### Density, elastic constant C11 and elastic constant C12 of crystals of space group Fm-3m

Each row of the table is one of 8 crystals of space group Fm-3m. The columns give the density, elastic constant C11 and elastic constant C12 from PET-MAD-S 1.6+D3(BJ) calculations. UPET was used for all of them.

| crystal | density (g/cm³) | C11 (GPa) | C12 (GPa) |
|---|---|---|---|
| Cs2GeH6 | 3.629 | 19.84 | 14.50 |
| Cs2SnF6 | 4.417 | 43.46 | 6.79 |
| Cs7KF8 | 4.514 | 54.88 | 11.61 |
| SrV2O6 | 4.587 | 425.93 | 100.42 |
| Rb2TaNbS6 | 4.622 | 170.22 | 39.50 |
| V2CdO6 | 5.114 | 416.42 | 124.78 |
| Cs2TaNbS6 | 5.194 | 170.51 | 39.83 |
| Ba2TiPbO6 | 7.372 | 277.29 | 82.75 |

Ba2TiPbO6 has the highest density here, 7.372 g/cm³. Cs2GeH6 has the lowest, 3.629 g/cm³. A higher density usually means a higher elastic constant C11 in this table. The link is a tendency, not an exact one. An exception appears with Cs2TaNbS6 and SrV2O6. Of the two, Cs2TaNbS6 has the higher density: 5.194 g/cm³ versus 4.587 g/cm³. Its elastic constant C11, however, is lower: 170.51 GPa versus 425.93 GPa. SrV2O6 and Rb2TaNbS6 have nearly the same density: 4.587 g/cm³ and 4.622 g/cm³. Their elastic constant C11 differs clearly: 425.93 GPa against 170.22 GPa. The 3 crystals that contain oxygen have a mean density of 5.691 g/cm³. The others have a mean of 4.475 g/cm³.